Calculated values only: mean nearest-neighbour distance and minimum direct gap of 15 crystals of two elements, obtained with SIESTA 5.4.2 at the PBEsol+D3(BJ) level. The column for mean atomic mass is taken from the formula of each crystal.

| crystal | structure | mean nearest-neighbour distance (Å) | minimum direct gap (eV) | mean atomic mass (u) |
|---|---|---|---|---|
| SiO2 | P3_121 | 1.63 | 6.13 | 20.0 |
| SiO2 | I4_1/amd | 1.76 | 6.81 | 20.0 |
| MgO | rock salt | 2.10 | 4.68 | 20.2 |
| Mg2Si | antifluorite | 2.72 | 2.11 | 25.6 |
| NaCl | rock salt | 2.76 | 5.31 | 29.2 |
| SrF2 | fluorite | 2.47 | 7.19 | 41.9 |
| ZnS | zinc blende | 2.31 | 2.45 | 48.7 |
| SnO2 | rutile | 2.08 | 0.44 | 50.2 |
| GaP | zinc blende | 2.35 | 2.13 | 50.3 |
| LuF3 | P-3m1 | 2.20 | 6.92 | 58.0 |
| SnS2 | Fd-3m | 2.57 | 1.03 | 60.9 |
| AgCl | rock salt | 2.70 | 3.34 | 71.7 |
| MgTe | R3m | 2.76 | 2.71 | 76.0 |
| MgI2 | R-3m | 2.90 | 3.51 | 92.7 |
| CdTe | zinc blende | 2.78 | 0.85 | 120.0 |

In general, mean atomic mass and mean nearest-neighbour distance go up together here, with a few departures. Not every pair fits. LuF3 has 58.0 u for the mean atomic mass and Mg2Si has 25.6 u, but the mean nearest-neighbour distance of LuF3 (2.20 Å) is smaller than that of Mg2Si (2.72 Å). The mean nearest-neighbour distance ranges from 1.63 Å for SiO2 (P3_121) to 2.90 Å for MgI2.